**Overview of Young's modulus and bulk modulus in crystals that contain sulfur**

Below are the Young's modulus and bulk modulus of 7 crystals that contain sulfur. All values were calculated with MACE-MPA-0 using MACE.

| crystal | structure | Young's modulus (GPa) | bulk modulus (GPa) |
|---|---|---|---|
| K2LaLuS4 | C2/m | 61 | 39.00 |
| Cd4Te2SeS | C2/m | 51 | 46.86 |
| Zn5Te2SeS2 | C222 | 58 | 51.96 |
| MgZn2HgSe2S2 | Ima2 | 52 | 52.19 |
| Zn4TeSeS2 | Pmm2 | 62 | 55.48 |
| MgS | rock salt | 121 | 74.69 |
| NiS | rock salt | 142 | 136.49 |

Where the bulk modulus is higher, the Young's modulus tends to be higher too. Compared with K2LaLuS4, MgZn2HgSe2S2 has the higher bulk modulus (52.19 GPa against 39.00 GPa), yet its Young's modulus, at 52 GPa against 61 GPa, is lower. A mean Young's modulus of 56 GPa is found for the 4 crystals that contain selenium, against 108 GPa for the others. The highest Young's modulus in the table belongs to NiS (142 GPa), the lowest to Cd4Te2SeS (51 GPa).